## Table of elastic constant C13 and basal-plane lattice thermal conductivity at 300 K for crystals of space group R-3m

Below are the elastic constant C13 and basal-plane lattice thermal conductivity at 300 K of 13 crystals of space group R-3m. They were calculated, not measured. The method was PBEsol, and the program was GPAW.

<table>
<tr><th>crystal</th><th>C13 (GPa)</th><th>basal-plane lattice thermal conductivity at 300 K (W/(m K))</th></tr>
<tr><td>InCuO2</td><td>110.2</td><td>22.65</td></tr>
<tr><td>ZnSiN2</td><td>105.0</td><td>16.50</td></tr>
<tr><td>InAgO2</td><td>91.2</td><td>15.18</td></tr>
<tr><td>LiScS2</td><td>29.1</td><td>7.60</td></tr>
<tr><td>CsScSe2</td><td>25.5</td><td>2.83</td></tr>
<tr><td>CsYSe2</td><td>23.9</td><td>2.77</td></tr>
<tr><td>Ca2PCl</td><td>22.3</td><td>2.77</td></tr>
<tr><td>Sr2PCl</td><td>21.0</td><td>2.57</td></tr>
<tr><td>RbLuTe2</td><td>19.4</td><td>2.40</td></tr>
<tr><td>CsLaSe2</td><td>22.4</td><td>2.17</td></tr>
<tr><td>Sr2AsBr</td><td>18.7</td><td>1.84</td></tr>
<tr><td>RbBiSe2</td><td>24.0</td><td>1.79</td></tr>
<tr><td>Ca2AsBr</td><td>20.2</td><td>1.75</td></tr>
</table>

The table shows a tendency. A higher elastic constant C13 usually comes with a higher basal-plane lattice thermal conductivity at 300 K. RbBiSe2 and Sr2PCl go against this tendency. RbBiSe2 has the higher elastic constant C13, 24.0 GPa against 21.0 GPa. Yet its basal-plane lattice thermal conductivity at 300 K is lower, 1.79 W/(m K) against 2.57 W/(m K). The elastic constant C13 decreases at every step of the series CsScSe2 25.5 GPa, CsYSe2 23.9 GPa, CsLaSe2 22.4 GPa. Only one element is replaced, each time by the next one down its group.